Table of density, effective electron mass, maximum zone-centre phonon frequency without LO shift and mean nearest-neighbour distance for crystals that contain tellurium

Using GPAW with r2SCAN, we calculated the density, effective electron mass, maximum zone-centre phonon frequency without LO shift and mean nearest-neighbour distance of 9 crystals that contain tellurium. Here are the numbers.

\begin{tabular}{lrrrr}
\hline
crystal & density (g/cm³) & electron mass (mₑ) & max. phonon at Γ, no LO shift (cm⁻¹) & mean nearest-neighbour distance (Å) \\
\hline
MgCdTeSe (Pmm2) & 4.6 & 0.166 & 265.4 & 2.667 \\
MgTe (wurtzite) & 3.7 & 0.194 & 263.4 & 2.799 \\
ZnTe (zinc blende) & 5.7 & 0.115 & 175.6 & 2.640 \\
GeTe (R3m) & 6.0 & 0.180 & 157.6 & 2.811 \\
CdTe (zinc blende) & 5.7 & 0.091 & 136.9 & 2.832 \\
MgMnTeSe (Pmm2) & 4.1 & 0.471 & 271.8 & 2.622 \\
MgZnTeSe (Pmm2) & 4.5 & 0.175 & 286.8 & 2.559 \\
Zn2TeSe (P3m1) & 5.5 & 0.132 & 209.6 & 2.499 \\
NaAlTe2 (I-42d) & 3.7 & 0.233 & 330.9 & 2.746 \\
\hline
\end{tabular}

As a rule of thumb for this table, the higher the density, the smaller the effective electron mass, although the trend is not strict. The trend does not hold for GeTe and Zn2TeSe. The density is 6.0 g/cm³ for GeTe and 5.5 g/cm³ for Zn2TeSe, while the effective electron mass is 0.180 mₑ for GeTe, which is larger than the 0.132 mₑ of Zn2TeSe. For the effective electron mass, the range runs from 0.091 mₑ for CdTe up to 0.471 mₑ for MgMnTeSe.